# Shear modulus and elastic constant C11 across crystals that contain copper

The 7 crystals that contain copper in the table below are compared by their shear modulus and elastic constant C11. Every entry is a calculated value, obtained with PET-OMat-S as implemented in UPET.

```
crystal    structure  shear modulus (GPa)  C11 (GPa)
Co6Ni5Cu        P3m1                87.71      305.0
Cu3Ge     Cu3Au type                28.17      140.6
Cu2SnBi        P-6m2                27.67      104.9
NiCu2Ag        P-3m1                46.24      211.1
TiAl2Cu          R3m                37.83      140.5
Ga2Cu3Ag        P3m1                21.22      127.0
Al2Co2Cu        R-3m                55.26      192.0
```

There is a general tendency for the shear modulus to be higher where the elastic constant C11 is higher. One departure from the rule concerns Cu3Ge and TiAl2Cu. Although Cu3Ge has the higher elastic constant C11 (140.6 GPa, compared with 140.5 GPa), its shear modulus of 28.17 GPa is lower than the 37.83 GPa of TiAl2Cu.